Crystals that contain rhenium: maximum atomic spin moment and band gap

The table lists the maximum atomic spin moment and band gap of 8 crystals that contain rhenium, calculated with r2SCAN in VASP. Before the calculations, the structures were relaxed using PBE.

| crystal | structure | max. spin moment of an atom (μB) | band gap (eV) |
|---|---|---|---|
| FePt2Re | Pmmm | 3.145 | 0.00 |
| K2ReI6 | Fm-3m | 2.532 | 1.32 |
| K2ReI4Cl2 | I4/mmm | 2.528 | 1.31 |
| K2ReI3Cl3 | Fmm2 | 2.521 | 1.47 |
| Fe8ReW3 | P3m1 | 2.516 | 0.00 |
| K2ReBr3Cl3 | R3m | 2.513 | 1.74 |
| CoRe2Si | F-43m | 1.708 | 0.00 |
| TaReSb2O8 | I-4 | 0.115 | 0.00 |

Averaged over the 4 crystals that contain potassium, the band gap is 1.46 eV. The remaining crystals average 0.00 eV. The data show no evident relation between the band gap and the maximum atomic spin moment.